**Values of mean nearest-neighbour distance, transverse speed of sound, longitudinal speed of sound and formation energy in a set of crystals that contain phosphorus**

The table lists the mean nearest-neighbour distance, transverse speed of sound, longitudinal speed of sound and formation energy of 19 crystals that contain phosphorus, calculated with MACE-MPA-0 in MACE 0.3.16.

```json
[
  {"crystal": "B12SbP", "structure": "R3m", "mean nearest-neighbour distance (Å)": 1.81, "transverse speed of sound (km/s)": 5.610, "longitudinal speed of sound (km/s)": 9.813, "formation energy (eV/atom)": -0.04},
  {"crystal": "CrMoP2", "structure": "P-3m1", "mean nearest-neighbour distance (Å)": 2.37, "transverse speed of sound (km/s)": 4.516, "longitudinal speed of sound (km/s)": 7.624, "formation energy (eV/atom)": -0.57},
  {"crystal": "Sc2AsPO8", "structure": "I-4m2", "mean nearest-neighbour distance (Å)": 1.73, "transverse speed of sound (km/s)": 4.070, "longitudinal speed of sound (km/s)": 7.640, "formation energy (eV/atom)": -2.73},
  {"crystal": "Al4AsP3", "structure": "Amm2", "mean nearest-neighbour distance (Å)": 2.39, "transverse speed of sound (km/s)": 3.969, "longitudinal speed of sound (km/s)": 7.493, "formation energy (eV/atom)": -0.59},
  {"crystal": "TaNb3P4", "structure": "Pmm2", "mean nearest-neighbour distance (Å)": 2.51, "transverse speed of sound (km/s)": 3.848, "longitudinal speed of sound (km/s)": 6.790, "formation energy (eV/atom)": -0.95},
  {"crystal": "YSc2Al2P5", "structure": "R3m", "mean nearest-neighbour distance (Å)": 2.60, "transverse speed of sound (km/s)": 3.759, "longitudinal speed of sound (km/s)": 6.766, "formation energy (eV/atom)": -0.97},
  {"crystal": "Zr2Hf4P5C", "structure": "Cm", "mean nearest-neighbour distance (Å)": 2.48, "transverse speed of sound (km/s)": 3.110, "longitudinal speed of sound (km/s)": 5.363, "formation energy (eV/atom)": -1.22},
  {"crystal": "Mg2AlInP2O10", "structure": "P2_1", "mean nearest-neighbour distance (Å)": 1.68, "transverse speed of sound (km/s)": 3.054, "longitudinal speed of sound (km/s)": 5.714, "formation energy (eV/atom)": -2.61},
  {"crystal": "Al2In4PN5", "structure": "P3m1", "mean nearest-neighbour distance (Å)": 2.08, "transverse speed of sound (km/s)": 2.936, "longitudinal speed of sound (km/s)": 5.684, "formation energy (eV/atom)": -0.29},
  {"crystal": "GaRu2P", "structure": "P2_1", "mean nearest-neighbour distance (Å)": 2.35, "transverse speed of sound (km/s)": 2.866, "longitudinal speed of sound (km/s)": 5.397, "formation energy (eV/atom)": -0.41},
  {"crystal": "Sr2LaTaP4", "structure": "C2/m", "mean nearest-neighbour distance (Å)": 2.75, "transverse speed of sound (km/s)": 2.676, "longitudinal speed of sound (km/s)": 4.697, "formation energy (eV/atom)": -1.03},
  {"crystal": "Y4PIO4", "structure": "C2/m", "mean nearest-neighbour distance (Å)": 2.39, "transverse speed of sound (km/s)": 2.656, "longitudinal speed of sound (km/s)": 5.027, "formation energy (eV/atom)": -2.93},
  {"crystal": "Re3P", "structure": "I-42m", "mean nearest-neighbour distance (Å)": 2.40, "transverse speed of sound (km/s)": 2.386, "longitudinal speed of sound (km/s)": 5.373, "formation energy (eV/atom)": -0.09},
  {"crystal": "In4AsP3", "structure": "P-43m", "mean nearest-neighbour distance (Å)": 2.60, "transverse speed of sound (km/s)": 2.353, "longitudinal speed of sound (km/s)": 4.589, "formation energy (eV/atom)": -0.23},
  {"crystal": "In4As3P", "structure": "Pm", "mean nearest-neighbour distance (Å)": 2.63, "transverse speed of sound (km/s)": 2.155, "longitudinal speed of sound (km/s)": 4.135, "formation energy (eV/atom)": -0.25},
  {"crystal": "In4As3P", "structure": "P-43m", "mean nearest-neighbour distance (Å)": 2.63, "transverse speed of sound (km/s)": 2.093, "longitudinal speed of sound (km/s)": 4.109, "formation energy (eV/atom)": -0.24},
  {"crystal": "GaIn3Sb3P", "structure": "Pm", "mean nearest-neighbour distance (Å)": 2.65, "transverse speed of sound (km/s)": 1.926, "longitudinal speed of sound (km/s)": 3.696, "formation energy (eV/atom)": -0.13},
  {"crystal": "In2BAsP2", "structure": "I-4m2", "mean nearest-neighbour distance (Å)": 2.36, "transverse speed of sound (km/s)": 1.849, "longitudinal speed of sound (km/s)": 4.346, "formation energy (eV/atom)": 0.06},
  {"crystal": "Cd3AsP", "structure": "Cmme", "mean nearest-neighbour distance (Å)": 2.72, "transverse speed of sound (km/s)": 1.659, "longitudinal speed of sound (km/s)": 3.511, "formation energy (eV/atom)": 0.09}
]
```

Values of transverse speed of sound range from 1.659 km/s for Cd3AsP to 5.610 km/s for B12SbP. The transverse speed of sound is usually higher where the longitudinal speed of sound is higher. Compared with Zr2Hf4P5C, Al2In4PN5 has a higher longitudinal speed of sound (5.684 km/s versus 5.363 km/s) and yet a lower transverse speed of sound (2.936 km/s versus 3.110 km/s). A further departure occurs for Re3P and Sr2LaTaP4: although Re3P has a higher longitudinal speed of sound (5.373 km/s versus 4.697 km/s), its transverse speed of sound (2.386 km/s) is lower than that of Sr2LaTaP4 (2.676 km/s). A mean transverse speed of sound of 2.338 km/s holds for the 7 crystals that contain indium, compared with 3.427 km/s for the remaining ones.